Listed: 20 crystals that contain indium, with their volume per atom and formation energy from LDA calculations in CP2K 2026.2. No calculation is needed for the mean atomic mass, which follows from the formula.

```
crystal,structure,mean atomic mass (u),volume per atom (Å³),formation energy (eV/atom)
InB6Sb5P2,R3m,60.7,17.620,0.241
In2Bi3Sb,P-6m2,163.1,28.837,0.077
InAgSb2,P-6m2,116.6,25.347,0.068
Ga3InAs2N2,P3m1,62.7,17.298,-0.104
GaIn4Sb5,Imm2,113.8,32.504,-0.110
In4Sb3As,Amm2,112.4,32.182,-0.119
AlGaInSb3,Cm,96.1,29.870,-0.140
In3SbAs2,I-4m2,102.7,29.609,-0.158
Al2In2BAs5,Cm,66.9,22.103,-0.172
In5SbAs4,R3m,99.6,28.820,-0.175
AlGaInSb2P,C222_1,81.0,26.769,-0.203
GaInAs2,Aem2,83.6,24.802,-0.258
Al4GaIn3As8,Amm2,70.1,24.132,-0.357
In2Te2S,R3m,103.4,26.510,-0.365
Sc2AlGa4InAs8,Pm,69.4,24.192,-0.402
AlGa2InSe6,R3,75.5,21.668,-0.526
InAlN2,R3m,42.5,12.650,-0.869
ScAl2In2N5,R3m,39.9,12.912,-1.077
GaInCu2O4,P-3m1,47.0,12.069,-1.361
La3In4BiO12,Pm,63.8,13.709,-2.445
```

GaIn4Sb5 has the largest volume per atom in the table, 32.504 Å³, and GaInCu2O4 the smallest, 12.069 Å³. Crystals with a larger volume per atom mostly have a higher mean atomic mass as well. This does not hold for AlGaInSb3 and InAgSb2. The volume per atom of AlGaInSb3, 29.870 Å³, exceeds the 25.347 Å³ of InAgSb2, but the mean atomic mass of AlGaInSb3 is lower: 96.1 u against 116.6 u. The 3 crystals that contain nitrogen have a mean volume per atom of 14.287 Å³, the others one of 24.750 Å³. In2Bi3Sb and In5SbAs4 have nearly the same volume per atom (28.837 Å³ and 28.820 Å³) but clearly different mean atomic masses: 163.1 u and 99.6 u.